Calculations with r2SCAN+D3(BJ)-ATM in the unnamed plane-wave code gave the distance to the site's neighbours and gap between filled and empty levels of 10 germanium-doped crystals that contain oxygen, which are listed here.

```
crystal,crystal structure,defect,mean distance to neighbours (Å),gap between filled and empty levels (eV)
In2Si2O7,Fd-3m,"Ge-doped, cell of 44 atoms",1.879,2.6
CdSnO3,Pnma,"Ge-doped, cell of 40 atoms",1.939,1.6
Al4Bi2O9,Pbam,"Ge-doped, cell of 30 atoms",1.937,1.2
Nb2O5,C2/c,"Ge-doped, cell of 28 atoms",1.899,0.8
Sr3SiO,Imma,"Ge-doped, cell of 40 atoms",3.561,0.4
Ca3SnO,Pm-3m,"Ge-doped, cell of 40 atoms",3.350,0.1
CaO,rock salt,"Ge-doped, cell of 54 atoms",2.643,0.0
Ba3BPO3,P6_3/mmc,"Ge-doped, cell of 48 atoms",3.474,0.0
Ba3SnO,Pm-3m,"Ge-doped, cell of 35 atoms",3.809,0.0
Ba2In2O5,Ima2,"Ge-doped, cell of 36 atoms",1.979,0.0
```

At 3.809 Å, the distance to the site's neighbours of Ge-doped Ba3SnO is the largest in the set. That of Ge-doped In2Si2O7, 1.879 Å, is the smallest. Across the table, the gap between filled and empty levels generally falls as the distance to the site's neighbours rises. Ge-doped Sr3SiO and Ge-doped Ba2In2O5 run against this tendency: Ge-doped Sr3SiO has the larger distance to the site's neighbours (3.561 Å against 1.979 Å), yet its gap between filled and empty levels is larger (0.4 eV against 0.0 eV). Ge-doped In2Si2O7 and Ge-doped Nb2O5 have nearly the same distance to the site's neighbours (1.879 Å and 1.899 Å), but their gap between filled and empty levels differs clearly: 2.6 eV against 0.8 eV.